**Longitudinal speed of sound, Poisson's ratio and Young's modulus for crystals of space group Fd-3m**

For 8 crystals of space group Fd-3m, UPET calculations at the PET-OMat-S level give the longitudinal speed of sound, Poisson's ratio and Young's modulus shown below.

```
crystal   longitudinal speed of sound (km/s)  Poisson's ratio  Young's modulus (GPa)
CsAlO2                                 5.661           0.2747                    117
RbOs2S6                                4.449           0.2800                     75
Zn2Re2O7                               5.501           0.3142                    168
FeNiO2                                 5.874           0.3984                     99
Si3N4                                 12.676           0.1768                    586
Ge3N4                                  8.152           0.1970                    381
RbRe2O6                                5.788           0.2426                    189
Sn3N4                                  6.247           0.2454                    235
```

The highest Young's modulus belongs to Si3N4 (586 GPa), the lowest to RbOs2S6 (75 GPa). By and large, the crystals with the higher Young's modulus are those with the lower Poisson's ratio. Zn2Re2O7 and CsAlO2 break the pattern. The Young's modulus of Zn2Re2O7 is higher (168 GPa against 117 GPa), but its Poisson's ratio is higher (0.3142 against 0.2747). For the 3 crystals that contain nitrogen, the mean Young's modulus comes to 401 GPa. The remaining crystals give 130 GPa.